Here we look at 11 crystals of space group I4/mmm that contain germanium. For each one, PBEsol calculations in VASP 6.6.1 gave the density and volume per atom shown in the table.

| crystal | density (g/cm³) | volume per atom (Å³) |
|---|---|---|
| GeO2 | 2.7 | 21.314 |
| ZnGe4S5 | 4.6 | 18.516 |
| CdGe4S5 | 4.9 | 19.190 |
| Ge2SnO3 | 5.1 | 16.893 |
| Ge4PbS5 | 5.3 | 20.766 |
| BaGe4 | 6.0 | 23.629 |
| TiAgGe | 7.7 | 16.327 |
| MnAgGe | 8.3 | 15.692 |
| LiHfGe | 8.5 | 16.840 |
| TaGe3 | 9.9 | 16.793 |
| W3Si4Ge2 | 10.7 | 13.887 |

Among these crystals, W3Si4Ge2 has the smallest volume per atom (13.887 Å³) and BaGe4 the largest (23.629 Å³). Where the volume per atom is larger, the density is usually lower.

One pair that goes against it is BaGe4 (volume per atom 23.629 Å³, density 6.0 g/cm³) and ZnGe4S5 (volume per atom 18.516 Å³, density 4.6 g/cm³). BaGe4 has the larger volume per atom, yet its density is higher. BaGe4 is denser than ZnGe4S5 even with a larger volume per atom, since its atoms weigh more on average: 85.57 u for BaGe4 and 51.62 u for ZnGe4S5. Likewise, LiHfGe has a larger volume per atom than TiAgGe (16.840 Å³ and 16.327 Å³), while its density is higher (8.5 g/cm³ and 7.7 g/cm³). The heavier atoms of LiHfGe decide the matter. With a mean atomic mass of 86.02 u against 76.12 u, LiHfGe is denser than TiAgGe despite its larger volume per atom. For Ge2SnO3 the volume per atom is 16.893 Å³ and the density 5.1 g/cm³. For LiHfGe these are 16.840 Å³ and 8.5 g/cm³: nearly the same volume per atom, clearly different density.